Crystals of space group P4/mmm and their net spin moment per atom, degree of spin polarisation near the Fermi level, density of states near the Fermi level and formation energy

The following table contains calculated values: the net spin moment per atom, degree of spin polarisation near the Fermi level, density of states near the Fermi level and formation energy of 12 crystals of space group P4/mmm, obtained with PBE in the unnamed code.

| crystal | net moment per atom (μB) | degree of spin polarisation (%) | DOS within 0.2 eV of the Fermi level (states/eV per atom) | formation energy (eV/atom) |
|---|---|---|---|---|
| CoSnPF | 0.51 | 75.25 | 0.638 | −0.382 |
| ErGa5Co | 0.35 | 63.30 | 0.842 | −0.450 |
| TaCrC2 | 0.54 | 44.47 | 0.520 | −0.222 |
| Ca2RuSnO6 | 0.19 | 33.73 | 0.291 | −1.831 |
| Ba2VSbO6 | 0.14 | 80.37 | 0.274 | −2.277 |
| CaMgV2P4 | 0.24 | 72.88 | 0.773 | −0.349 |
| Fe2CoSi | 1.26 | 52.93 | 0.829 | −0.270 |
| K2IrMoO6 | 0.07 | 9.24 | 0.399 | −1.511 |
| VZn2Ge | 0.23 | 58.49 | 0.880 | 0.012 |
| MnFe3 | 1.84 | 42.64 | 0.979 | 0.045 |
| Mn2HgPb | 1.95 | 59.16 | 0.953 | 0.431 |
| Fe7NiN2 | 1.79 | 51.78 | 0.921 | −0.043 |

On the whole, the crystals with the higher density of states near the Fermi level are also those with the higher formation energy. An exception is ErGa5Co. Its density of states near the Fermi level of 0.842 states/eV per atom exceeds the 0.520 states/eV per atom of TaCrC2, but its formation energy, −0.450 eV/atom, is lower than that of TaCrC2, −0.222 eV/atom. Of the crystals listed, Mn2HgPb has the highest formation energy, 0.431 eV/atom, and Ba2VSbO6 the lowest, −2.277 eV/atom. Separating the 3 crystals that contain oxygen from the others gives mean formation energies of −1.873 eV/atom and −0.136 eV/atom, respectively.